Calculated Young's modulus, longitudinal speed of sound, bulk modulus and volume per atom (method MEAM, code LAMMPS) are tabulated for 15 crystals that contain manganese.

```
crystal,structure,Young's modulus (GPa),longitudinal speed of sound (km/s),bulk modulus (GPa),volume per atom (Å³)
MnFeCo3Ni3,R-3m,218,6.1,203,11.24
MnFe4Co6Ni5,Fmmm,213,6.0,200,11.31
Mn2FeCo3Ni6,Pmm2,206,5.9,189,11.26
MnFe3,Cmmm,200,5.9,165,11.85
MnFe3,P2/m,206,5.9,160,11.86
MnCo4Ni3,P-4m2,210,5.9,191,11.13
MnFe3Ni8,C2/m,210,5.8,179,11.35
MnCo2Ni,Pmm2,195,5.8,188,11.25
Mn2Fe3Co3,Pmmm,168,5.7,186,11.48
MnFeCoNi2,Pc,183,5.7,181,11.44
MnFeNi6,Fm-3m,198,5.7,178,11.27
Mn2Co3Ni3,P-4m2,191,5.7,183,11.26
MnFeCoNi2,Pm,181,5.7,180,11.44
MnFeNi2,I-4m2,163,5.5,167,11.59
MnCo3,Cmmm,143,5.5,185,11.25
```

Across the table, the volume per atom largely falls as the bulk modulus rises. Compare Mn2Fe3Co3 and MnFeNi6: bulk modulus 186 GPa and 178 GPa, volume per atom 11.48 Å³ and 11.27 Å³. Despite the higher bulk modulus, Mn2Fe3Co3 has the larger volume per atom.

Of the entries, 11 contain nickel. Their mean volume per atom is 11.32 Å³, compared with 11.61 Å³ for the remainder. MnFe3 (P2/m) has the largest volume per atom in the table (11.86 Å³), and MnCo4Ni3 has the smallest volume per atom (11.13 Å³).